Calculations with PET-OMat-S+D3(BJ) in UPET 0.3.1 were carried out for 12 point defects in crystals that contain sulfur, and the resulting maximum shift of a host atom and outward shift of the neighbours are collected in the table.

\begin{tabular}{lrrrr}
\hline
crystal & crystal structure & defect & max. shift of a host atom (Å) & mean outward shift of neighbours (Å) \\
\hline
HfSeS & P2/m & S-on-Se antisite, cell of 24 atoms & 0.03 & -0.027 \\
MoS2 & P6\_3/mmc & Mo vacancy, cell of 23 atoms & 0.03 & -0.028 \\
WMoSe2S2 & P-6m2 & W vacancy, cell of 23 atoms & 0.07 & -0.012 \\
WSeS & P-6m2 & W vacancy (next to 6 S), cell of 23 atoms & 0.07 & -0.010 \\
ZrHfSe3S & P3m1 & Zr-on-Se antisite (site 2 of 3), cell of 24 atoms & 0.12 & -0.001 \\
HfS2 & – & S-on-Hf antisite, sheet, cell of 36 atoms & 0.19 & -0.060 \\
Zn3CdS4 & P3m1 & Zn vacancy (site 2 of 3), cell of 31 atoms & 0.23 & -0.078 \\
Ga4SeS3 & P3m1 & Se vacancy, −2.4\% biaxial strain in the (0001) plane, cell of 31 atoms & 0.29 & -0.267 \\
ZnS & zinc blende & S vacancy, cell of 31 atoms & 0.31 & -0.306 \\
Hf3SeS5 & Cm & Hf vacancy (next to 4 S and 2 Se), cell of 26 atoms & 1.02 & 0.083 \\
Zr2HfSe4S2 & P3m1 & Zr vacancy (next to 3 S and 3 Se), cell of 35 atoms & 1.06 & 0.179 \\
PtSnSe2S2 & P3m1 & Se vacancy (next to 3 Sn), cell of 23 atoms & 1.18 & -0.128 \\
\hline
\end{tabular}

Of all entries, the Zr vacancy in Zr2HfSe4S2 has the largest outward shift of the neighbours, at 0.179 Å, while the S vacancy in ZnS has the smallest outward shift of the neighbours, at −0.306 Å. The values of maximum shift of a host atom show no clear dependence on outward shift of the neighbours here. Of the crystals listed, 5 contain hafnium. Their mean outward shift of the neighbours is 0.035 Å, against −0.118 Å for the remainder.